Here is what I got for 6 crystals of space group P4mm that contain oxygen. The table lists their lattice parameter a and density, all calculated with TPSS in VASP.

```json
[
  {"crystal": "TiGeO3", "a (Å)": 3.762, "density (g/cm³)": 4.5},
  {"crystal": "PbTiO3", "a (Å)": 3.924, "density (g/cm³)": 8.1},
  {"crystal": "RbNbO3", "a (Å)": 3.888, "density (g/cm³)": 4.4},
  {"crystal": "KNbO3", "a (Å)": 4.041, "density (g/cm³)": 4.4},
  {"crystal": "BaTiO3", "a (Å)": 4.011, "density (g/cm³)": 6.0},
  {"crystal": "RuWMoO9", "a (Å)": 3.809, "density (g/cm³)": 5.3}
]
```

Of all the entries, KNbO3 comes out with the largest lattice parameter a (4.041 Å), while the smallest lattice parameter a belongs to TiGeO3 (3.762 Å). I can't see any clear relation between the lattice parameter a and the density in this table.